The Poisson's ratio and transverse speed of sound of 9 crystals that contain indium are listed in the table below. All values were calculated with PET-OMat-S in UPET 0.3.1. The synthesizability of these crystals is not addressed by calculations of this kind, and some are known only on paper.

```json
[
  {"crystal": "InB3N4", "structure": "P-43m", "Poisson's ratio": 0.2966, "transverse speed of sound (km/s)": 4.8},
  {"crystal": "ScAl2GaInN5", "structure": "Cm", "Poisson's ratio": 0.2856, "transverse speed of sound (km/s)": 4.1},
  {"crystal": "YSc2In3N6", "structure": "Cm", "Poisson's ratio": 0.2575, "transverse speed of sound (km/s)": 3.8},
  {"crystal": "Al2InB3SbAs5", "structure": "Cm", "Poisson's ratio": 0.2414, "transverse speed of sound (km/s)": 3.1},
  {"crystal": "In2SeN", "structure": "R-3m", "Poisson's ratio": 0.3101, "transverse speed of sound (km/s)": 2.3},
  {"crystal": "In4As2PN", "structure": "P1", "Poisson's ratio": 0.2933, "transverse speed of sound (km/s)": 2.3},
  {"crystal": "La2In8Co", "structure": "P4/mmm", "Poisson's ratio": 0.2697, "transverse speed of sound (km/s)": 2.0},
  {"crystal": "La2Ga3In9", "structure": "Cm", "Poisson's ratio": 0.3002, "transverse speed of sound (km/s)": 1.8},
  {"crystal": "AlGa2In5Te8", "structure": "C2", "Poisson's ratio": 0.2329, "transverse speed of sound (km/s)": 1.5}
]
```

When the crystals are compared by transverse speed of sound, no consistent pattern in the Poisson's ratio emerges. A mean Poisson's ratio of 0.2533 is obtained for the 3 crystals that contain aluminium, and one of 0.2879 for the rest. Values of the Poisson's ratio range from 0.2329 for AlGa2In5Te8 to 0.3101 for In2SeN.